Using CP2K 2026.2, we computed the mean nearest-neighbour distance and density of 12 crystals of space group P3m1 that contain phosphorus at the LDA level. The results are listed in the table. The mean atomic mass is determined by the composition and is therefore not an outcome of the calculations.

```
crystal     mean nearest-neighbour distance (Å)  density (g/cm³)  mean atomic mass (u)
AlIn3P4                                    2.46              4.4                    62
AlIn3PN3                                   2.10              5.8                    56
Al4GaInP6                                  2.36              3.2                    40
AlIn2P3                                    2.43              4.2                    58
In6Sb2AsP3                                 2.59              5.4                    92
CoNiPI                                     2.20              6.1                    69
Ga4PN3                                     1.99              5.6                    44
Al6AsP2N3                                  2.03              3.2                    28
Ga6AsP2N3                                  2.07              5.3                    50
In6AsP2N3                                  2.28              6.0                    72
Ga2InAs2P                                  2.42              5.2                    73
Ga6Sb2AsP3                                 2.40              5.0                    69
```

For the majority of entries, a crystal whose mean atomic mass is higher than that of another also has a larger mean nearest-neighbour distance. Comparing In6AsP2N3 and AlIn2P3 shows a deviation from this behaviour, since In6AsP2N3 combines a higher mean atomic mass (72 u against 58 u) with a mean nearest-neighbour distance that is smaller (2.28 Å against 2.43 Å). The mean nearest-neighbour distance grows steadily along Al6AsP2N3 2.03 Å, Ga6AsP2N3 2.07 Å, In6AsP2N3 2.28 Å, a series in which one element descends through its group while the rest of the composition is unchanged. Among the crystals considered, In6Sb2AsP3 has the largest mean nearest-neighbour distance (2.59 Å), whereas Ga4PN3 has the smallest mean nearest-neighbour distance (1.99 Å).